### Density and volume per atom of crystals of space group I4mm that contain oxygen

The table below lists the density and volume per atom of 14 crystals of space group I4mm that contain oxygen. I calculate all values with PBEsol in VASP 6.6.1.

```
crystal    density (g/cm³)  volume per atom (Å³)
WPbO5                5.569                20.064
SnPbTeO2             8.379                19.244
Ba3HfSnO7            7.313                15.538
HfGeN2O              6.469                15.151
SrLaScO4             5.539                14.368
BaSrRuO4             6.533                14.161
Ba3VRhO7             6.729                13.940
Ca3ZrHfO7            5.016                13.848
Ca3HfMoO7            5.366                13.067
BaHfCoO4             8.050                12.928
BaHfNiO4             8.064                12.900
Ca3HfCrO7            5.113                12.523
SrNdCoO4             7.019                11.990
LaScCoO4             6.386                11.397
```

The volume per atom ranges from 11.397 Å³ for LaScCoO4 up to 20.064 Å³ for WPbO5. Here the density and the volume per atom seem unrelated, at least in any way the table makes clear. I use density equals mean atomic mass over volume per atom, with the mass in u, the volume in Å³ and a factor of 1.6605 to reach g/cm³. Nearly the same volume per atom, 13.067 Å³ for Ca3HfMoO7 and 12.928 Å³ for BaHfCoO4, comes here with clearly different values of density: 5.366 g/cm³ and 8.050 g/cm³.